We used GPAW with r2SCAN to calculate the band gaps of 6 crystals of space group Cmmm that contain silicon. The table shows what came out. We did not relax the structures in this step. They had already been relaxed with PBE. Only the mean atomic mass is not a calculated result here. It follows from the formula alone.

```
crystal  band gap (eV)  mean atomic mass (u)
HfSiO4           2.447                 45.10
ZrSiO4           1.977                 30.55
TiSiO4           1.508                 23.32
WMoSi4           0.000                 65.36
HfVSi2           0.000                 71.40
ZrTiSi2          0.000                 48.82
```

In TiSiO4 1.508 eV, ZrSiO4 1.977 eV, HfSiO4 2.447 eV, only one element is replaced, each time by the one below it in the same group, and the band gap keeps rising. When we compare the band gap with the mean atomic mass, we see that a larger band gap usually comes with a lower mean atomic mass. One case that goes against this is HfSiO4 compared with TiSiO4. With a band gap of 2.447 eV against 1.508 eV, HfSiO4 has the larger band gap, but its mean atomic mass of 45.10 u is higher than the 23.32 u of TiSiO4. The 3 crystals that contain oxygen have a mean band gap of 1.977 eV, compared with 0.000 eV for the others.